**Point defects in crystals that contain silicon: defect formation energy, outward shift of the neighbours, maximum atomic spin moment and maximum gap near the Fermi level**

Each row gives one of 11 point defects in crystals that contain silicon, with the defect formation energy, outward shift of the neighbours, maximum atomic spin moment and maximum gap near the Fermi level calculated with PBE in VASP 6.6.1.

```
crystal	crystal structure	defect	defect formation energy (eV)	mean outward shift of neighbours (Å)	max. spin moment of an atom (μB)	max. gap near the Fermi level (eV)
HfSiC2	R3m	Si vacancy, cell of 27 atoms	6.451	0.448	0.20	0.603
HfSiO4	Cmmm	Si vacancy, cell of 23 atoms	11.644	0.337	0.46	2.657
Zr2SiGeO8	I-4	Zr vacancy (site 2 of 2), cell of 23 atoms	16.556	0.138	0.46	3.537
SiGeO4	P2_12_12	Si vacancy, cell of 23 atoms	12.935	0.120	0.48	2.686
Zn2SiO4	I-42d	Zn vacancy, cell of 27 atoms	6.147	0.116	0.21	2.817
ZrHfSi2O8	I-4m2	Si vacancy (site 2 of 2), cell of 35 atoms	14.744	0.076	0.69	3.754
MgSiN2	Pna2_1	N vacancy (site 1 of 2), cell of 31 atoms	5.260	0.029	0.14	1.750
ZnSiN2	R3m	N vacancy (next to 3 Si and 1 Zn), cell of 27 atoms	4.471	-0.030	0.09	0.623
Si2GeN4	Cc	N vacancy (site 1 of 4), cell of 27 atoms	3.908	-0.060	0.21	1.052
Si3N4	P31c	N vacancy (site 2 of 4), cell of 27 atoms	3.569	-0.066	0.10	2.373
Si5GeN8	I-4	N vacancy (next to 1 Ge and 2 Si), cell of 27 atoms	3.960	-0.085	0.16	1.201
```

- The maximum atomic spin moment and the defect formation energy mostly rise together across the table.
- One exception is the N vacancy in Si2GeN4. It has a larger maximum atomic spin moment than the N vacancy in MgSiN2, 0.21 μB against 0.14 μB, but a lower defect formation energy, 3.908 eV against 5.260 eV.
- For the 5 crystals that contain oxygen, the mean maximum atomic spin moment comes to 0.46 μB. For the others it comes to 0.15 μB.

All defects are treated as neutral. Their energies refer to atoms exchanged with the pure elements.